For 12 crystals of space group P-6m2, the band gaps were calculated with HSE03 using VASP 6.6.1, and the results are collected in the following table. The atomic positions and cell shapes were optimized in advance with another method, PBEsol. Unlike the other columns, the mean atomic mass is not calculated but is fixed by the chemical formula.

```
crystal,mean atomic mass (u),band gap (eV)
LiScS2,29,1.784
Y2ScAlO6,35,4.599
Mg2BrCl3,39,3.929
LaScO3,46,2.639
SiGe,50,0.776
MgZnSe2,62,0.831
Ta2Nb2CrN5,67,0.000
MgCdSe2,74,0.991
InSbS2,75,0.000
HfMoN2,76,0.000
TaInS2,90,0.000
MgHgSe2,96,0.000
```

In general, the band gap is smaller where the mean atomic mass is higher, with some exceptions. The comparison of Mg2BrCl3 with LiScS2 runs against this pattern. Although Mg2BrCl3 has a higher mean atomic mass (39 u versus 29 u), its band gap of 3.929 eV is larger than that of LiScS2 (1.784 eV).

MgCdSe2 also departs from the tendency. Its mean atomic mass of 74 u is higher than the 50 u of SiGe, yet its band gap, 0.991 eV, is larger than that of SiGe, which is 0.776 eV. The mean band gap is 3.007 eV among the 3 crystals that contain scandium and 0.725 eV among those that do not.